Table of band gaps for crystals that contain gallium

We have now calculated the band gaps for 10 crystals that contain gallium, using PBE in FLEUR, and the results are collected in the table. All geometries come from an earlier relaxation with PBEsol. The mean atomic mass is given by the formula of each crystal and is not an output of the calculations. Band gaps from PBE usually fall short of the measured values.

<table>
<tr><th>crystal</th><th>band gap (eV)</th><th>mean atomic mass (u)</th></tr>
<tr><td>GaInAu4 (C2)</td><td>0.000</td><td>162</td></tr>
<tr><td>Al2GaN3 (P3m1)</td><td>2.962</td><td>28</td></tr>
<tr><td>LiGaSeS (P2/c)</td><td>0.957</td><td>47</td></tr>
<tr><td>Y3Sc2GaN6 (P3m1)</td><td>0.321</td><td>43</td></tr>
<tr><td>GaAlN2 (R-3m)</td><td>2.372</td><td>31</td></tr>
<tr><td>HfMnGa2 (Cmmm)</td><td>0.000</td><td>93</td></tr>
<tr><td>GaAg (WC type)</td><td>0.000</td><td>89</td></tr>
<tr><td>GaNi2Sb (Pmn2_1)</td><td>0.000</td><td>77</td></tr>
<tr><td>SrGaSnH (P3m1)</td><td>0.482</td><td>69</td></tr>
<tr><td>YMnGa (P4/nmm)</td><td>0.000</td><td>71</td></tr>
</table>

Splitting the table, we find a mean band gap of 1.885 eV for the 3 crystals that contain nitrogen and 0.206 eV for the others. As a rough rule here, the higher the mean atomic mass, the smaller the band gap. The trend does not hold for LiGaSeS compared with Y3Sc2GaN6. With 47 u against 43 u, LiGaSeS has the higher mean atomic mass, but its band gap of 0.957 eV is larger than that of Y3Sc2GaN6, which is 0.321 eV.